### Debye temperature and elastic constant C12 for a set of crystals with the rock-salt structure

For 14 crystals with the rock-salt structure, the Debye temperature and elastic constant C12 below were calculated with PET-OMAD-S in UPET 0.3.1.

| crystal | elastic Debye temperature (K) | C12 (GPa) |
|---|---|---|
| NaF | 475.9 | 20.11 |
| CaO | 650.2 | 55.89 |
| ZrN | 618.7 | 94.75 |
| InC | 451.7 | 99.40 |
| CaTe | 251.5 | 15.30 |
| YSb | 261.1 | 19.79 |
| HfP | 328.1 | 47.55 |
| KCl | 232.9 | 6.20 |
| TiN | 862.5 | 126.82 |
| RbF | 230.3 | 13.38 |
| GeTe | 247.2 | 3.16 |
| TiB | 579.6 | 52.16 |
| GeC | 687.3 | 107.85 |
| ZrS | 360.1 | 43.27 |

The highest elastic constant C12 belongs to TiN, at 126.82 GPa, and the lowest elastic constant C12 to GeTe, at 3.16 GPa. As a tendency, the Debye temperature is higher where the elastic constant C12 is higher. Compare InC and CaO: InC has the higher elastic constant C12 (99.40 GPa, 55.89 GPa), but the lower Debye temperature (451.7 K, 650.2 K).